Calculated distance to the site's neighbours, maximum gap near the Fermi level and change in volume per atom of point defects in crystals that contain zinc

This table holds 13 point defects in crystals that contain zinc. Its columns give the distance to the site's neighbours, maximum gap near the Fermi level and change in volume per atom. All values came from PBE calculations in GPAW.

| crystal | crystal structure | defect | mean distance to neighbours (Å) | max. gap near the Fermi level (eV) | change in volume (%) |
|---|---|---|---|---|---|
| Zn4Te3S | P-43m | 25% Cu | 2.5293 | 0.9 | -3.554 |
| KZnP | P6_3/mmc | Sr-doped, −1% biaxial strain in the (0001) plane, cell of 24 atoms | 3.3898 | 0.8 | -1.550 |
| ZnCdSeS | R3m | 25% P | 2.4003 | 0.8 | -0.514 |
| ZnTe | R3m | 6.25% Cl, +2% biaxial strain in the (111) plane | 2.8264 | 0.8 | -0.402 |
| ZnS | P6_3mc | 12.5% P | 2.3987 | 0.9 | 0.100 |
| ZnGa2Te4 | I-4 | Si-doped, cell of 35 atoms | 2.6284 | 0.9 | 0.188 |
| Zn5SeS4 | R3m | Au-doped, cell of 30 atoms | 2.5086 | 1.3 | 0.867 |
| MgZnCdS3 | P3m1 | In-doped, cell of 36 atoms | 2.5867 | 1.3 | 1.062 |
| MgZn2CdS4 | R3m | Ga-doped, cell of 32 atoms | 2.4845 | 1.2 | 1.461 |
| Zn3CdSe2S2 | P3m1 | 16.7% Al | 2.3939 | 0.2 | 1.620 |
| Zn2CdSe3 | P3m1 | Cl-doped, cell of 24 atoms | 2.6918 | 0.6 | 2.196 |
| Cu2ZnSnS4 | I-4 | Mg-doped, cell of 32 atoms | 2.4571 | 0.6 | 2.413 |
| Zn2TeSe | P3m1 | 25% Al | 2.6053 | 0.3 | 3.443 |

In these crystals, the change in volume per atom did not follow the distance to the site's neighbours in any clear way. The 8 crystals that contain sulfur had a mean distance to the site's neighbours of 2.4699 Å. The others averaged 2.8283 Å.